**Calculated mean nearest-neighbour distance, bulk modulus and shear modulus of crystals that contain sulfur**

7 crystals that contain sulfur are listed below with their mean nearest-neighbour distance, bulk modulus and shear modulus. All values were calculated with PET-OMAD-S in UPET 0.3.1.

```
crystal        structure  mean nearest-neighbour distance (Å)  bulk modulus (GPa)  shear modulus (GPa)
CdCu4S5              R3m                                2.250                  83                   17
MgHgS2                Cm                                2.476                  57                   15
Pd4SeS7               R3                                2.215                 102                   16
Cu2BiSbS4         Pmn2_1                                2.333                  57                   25
Sn2Pb2SeS3        I4/mmm                                2.913                  54                   25
Li2In4Bi2Se3S         C2                                2.579                  33                   11
Na2CaYCuS4         P-42m                                2.524                  51                   15
```

The highest bulk modulus belongs to Pd4SeS7, at 102 GPa. The lowest bulk modulus belongs to Li2In4Bi2Se3S, at 33 GPa. Where the mean nearest-neighbour distance is larger, the bulk modulus is usually lower. Compare Sn2Pb2SeS3 and Li2In4Bi2Se3S: mean nearest-neighbour distance 2.913 Å against 2.579 Å, bulk modulus 54 GPa against 33 GPa. Despite the larger mean nearest-neighbour distance, Sn2Pb2SeS3 has the higher bulk modulus.